**Minimum direct gaps of crystals that contain oxygen**

For 7 crystals that contain oxygen, the minimum direct gaps were computed at the r2SCAN+D3(BJ) level with GPAW. The table gives the results. Before these calculations, all structures were relaxed with a different method, r2SCAN. Unlike the other columns, the mean atomic mass comes from the formula and not from the calculations.

```
crystal    structure  minimum direct gap (eV)  mean atomic mass (u)
Ag2SnPbO4      P-6m2                     0.76                  75.7
NaSbO3          Pnma                     2.18                  38.5
Ga2O3           R-3c                     3.67                  37.5
K2TeOF4         Cmcm                     5.49                  37.2
GeO2          rutile                     2.32                  34.9
Si3GeO8         Fmm2                     5.59                  23.7
K2CaC2O6        R-3m                     5.14                  21.7
```

The table shows a tendency for the minimum direct gap to drop as the mean atomic mass rises. Compare Ga2O3 and GeO2: the mean atomic mass is 37.5 u for Ga2O3 and 34.9 u for GeO2, while the minimum direct gap is 3.67 eV and 2.32 eV. Against the tendency, the minimum direct gap of Ga2O3 is larger. The minimum direct gap spans from 0.76 eV for Ag2SnPbO4 to 5.59 eV for Si3GeO8. A calculation of this kind does not establish that a crystal can be made. Several of the crystals listed exist only on paper.